**Calculated values: ionisation energy, surface energy and minimum direct gap of films that contain aluminium**

This table covers 13 films that contain aluminium. Their ionisation energy, surface energy and minimum direct gap were obtained from calculations with PBE in VASP.

| crystal | crystal structure | film | ionisation energy (eV) | surface energy (J/m²) | minimum direct gap (eV) |
|---|---|---|---|---|---|
| Al5GaAs6(10-10) | P31m | 18.2 Å | 5.203 | 0.65 | 1.57 |
| AlNO4(100) | I-4 | 9.2 Å | 7.335 | -0.72 | 2.76 |
| YAl2InN4(11-20) | P3m1 | 5.1 Å | 4.158 | 1.16 | 0.79 |
| AlGa3Sb2As2(11-20) | P3m1 | 6.3 Å | 5.023 | 0.44 | 0.49 |
| GaAlN2(11-20) | R3m | 7.9 Å | 5.588 | 1.96 | 1.79 |
| Al3Ga2As5(11-20) | R3m | 6.1 Å | 5.213 | 0.69 | 0.47 |
| AlInCu2O4(11-20) | P-3m1 | 6.2 Å | 4.752 | 0.57 | 0.49 |
| AlGaIn3As3N2(010) | Cm | 7.8 Å | 5.003 | 0.39 | 0.73 |
| MgAlGaO4(11-20) | R3m | 7.9 Å | 5.779 | 0.89 | 2.35 |
| Al2Ga3AsP4(100) | Imm2 | 7.9 Å | 5.438 | 0.76 | 1.34 |
| AlP(11-20) | wurtzite | 3.9 Å | 5.976 | 0.68 | 2.42 |
| ScAlO3(11-20) | R3c | 7.6 Å | 6.595 | 1.42 | 3.71 |
| Al3Ga2Sb4As(11-20) | R3m | 8.7 Å | 4.799 | 0.49 | 1.10 |

- Of all entries, the largest minimum direct gap belongs to ScAlO3(11-20) (3.71 eV) and the smallest minimum direct gap to Al3Ga2As5(11-20) (0.47 eV).
- The ionisation energy and the minimum direct gap tend to rise together in this table.
- One departure from the trend concerns Al3Ga2As5(11-20) and YAl2InN4(11-20). The ionisation energy is 5.213 eV for Al3Ga2As5(11-20) and 4.158 eV for YAl2InN4(11-20), while the minimum direct gap is 0.47 eV and 0.79 eV respectively, so the minimum direct gap of Al3Ga2As5(11-20) is smaller.
- Another counterexample is AlGa3Sb2As2(11-20), whose ionisation energy is higher than that of Al3Ga2Sb4As(11-20) (5.023 eV against 4.799 eV), while its minimum direct gap, at 0.49 eV, is smaller than the 1.10 eV of Al3Ga2Sb4As(11-20).